This table contains calculated values of minimum direct gap, maximum zone-centre phonon frequency without LO shift and refractive index for 9 crystals that contain magnesium. The calculations used PBEsol and were carried out in VASP. The mean atomic mass is not a calculated result. It follows directly from the chemical formula.

<table>
<tr><th>crystal</th><th>structure</th><th>minimum direct gap (eV)</th><th>max. phonon at Γ, no LO shift (cm⁻¹)</th><th>mean atomic mass (u)</th><th>long-wavelength refractive index</th></tr>
<tr><td>Mg4TiSnO8</td><td>F-43m</td><td>2.96</td><td>735.8</td><td>27.98</td><td>1.94</td></tr>
<tr><td>MgZn2Te2Se</td><td>I-4m2</td><td>1.35</td><td>298.5</td><td>81.54</td><td>2.72</td></tr>
<tr><td>MgZn2Te3</td><td>I-4m2</td><td>1.45</td><td>285.5</td><td>89.64</td><td>2.79</td></tr>
<tr><td>Mg4TeSe3</td><td>P3m1</td><td>1.59</td><td>316.2</td><td>57.72</td><td>2.24</td></tr>
<tr><td>MgCdTe2</td><td>I-42d</td><td>1.50</td><td>256.3</td><td>97.98</td><td>2.62</td></tr>
<tr><td>MgC2</td><td>rutile</td><td>2.73</td><td>1932.3</td><td>16.11</td><td>2.06</td></tr>
<tr><td>MgTe</td><td>rock salt</td><td>2.25</td><td>157.9</td><td>75.95</td><td>2.99</td></tr>
<tr><td>MgSnO3</td><td>R-3</td><td>2.93</td><td>615.4</td><td>38.20</td><td>1.97</td></tr>
<tr><td>MgSiN2</td><td>Pna2_1</td><td>4.48</td><td>947.5</td><td>20.10</td><td>2.09</td></tr>
</table>

Of all entries, MgC2 has the highest maximum zone-centre phonon frequency without LO shift, 1932.3 cm⁻¹, and MgTe the lowest, 157.9 cm⁻¹. A higher maximum zone-centre phonon frequency without LO shift is mostly accompanied by a lower mean atomic mass.

The tendency does not hold for MgZn2Te3 compared with MgTe. Although the maximum zone-centre phonon frequency without LO shift of MgZn2Te3 is higher (285.5 cm⁻¹ against 157.9 cm⁻¹), its mean atomic mass, 89.64 u, is higher than the 75.95 u of MgTe. For the subset of 5 crystals that contain tellurium, the average maximum zone-centre phonon frequency without LO shift is 262.9 cm⁻¹. The complementary subset averages 1057.8 cm⁻¹.